Summary: electron affinity and band gap of films with (11-20) faces

Using VASP with PBE+D3, I calculated the electron affinity and band gap of 13 films with (11-20) faces, and these are the values. Before these calculations, the structures were relaxed with PBE.

```json
[
  {"crystal": "LaAgO2(11-20)", "crystal structure": "R-3m", "film": "7.7 Å", "electron affinity (eV)": 1.84, "band gap (eV)": 2.5},
  {"crystal": "CaGaGeH(11-20)", "crystal structure": "P3m1", "film": "10.4 Å", "electron affinity (eV)": 3.63, "band gap (eV)": 0.5},
  {"crystal": "CuCl(11-20)", "crystal structure": "wurtzite", "film": "7.7 Å", "electron affinity (eV)": 3.67, "band gap (eV)": 1.4},
  {"crystal": "Al3As2P(11-20)", "crystal structure": "P3m1", "film": "4.0 Å", "electron affinity (eV)": 3.72, "band gap (eV)": 2.0},
  {"crystal": "MgCdTe2(11-20)", "crystal structure": "R3m", "film": "9.3 Å", "electron affinity (eV)": 3.73, "band gap (eV)": 1.9},
  {"crystal": "Al2BiAs(11-20)", "crystal structure": "P3m1", "film": "10.7 Å", "electron affinity (eV)": 3.79, "band gap (eV)": 0.8},
  {"crystal": "MgGeN2(11-20)", "crystal structure": "P3m1", "film": "8.1 Å", "electron affinity (eV)": 4.22, "band gap (eV)": 0.7},
  {"crystal": "Si3C(11-20)", "crystal structure": "R3m", "film": "3.4 Å", "electron affinity (eV)": 4.23, "band gap (eV)": 0.8},
  {"crystal": "ZnSiN2(11-20)", "crystal structure": "R3m", "film": "9.3 Å", "electron affinity (eV)": 4.27, "band gap (eV)": 1.1},
  {"crystal": "InAlN2(11-20)", "crystal structure": "P3m1", "film": "8.3 Å", "electron affinity (eV)": 4.33, "band gap (eV)": 0.9},
  {"crystal": "GaInSbAs(11-20)", "crystal structure": "P3m1", "film": "6.6 Å", "electron affinity (eV)": 4.45, "band gap (eV)": 0.5},
  {"crystal": "Al2AsP(11-20)", "crystal structure": "R3m", "film": "9.9 Å", "electron affinity (eV)": 4.57, "band gap (eV)": 0.9},
  {"crystal": "Ga2O3(11-20)", "crystal structure": "R-3", "film": "10.2 Å", "electron affinity (eV)": 5.65, "band gap (eV)": 2.0}
]
```

The electron affinity hardly separates Al3As2P(11-20) (3.72 eV) from Al2BiAs(11-20) (3.79 eV), but the band gap does, at 2.0 eV and 0.8 eV. I find no clear link between the electron affinity and the band gap in this set.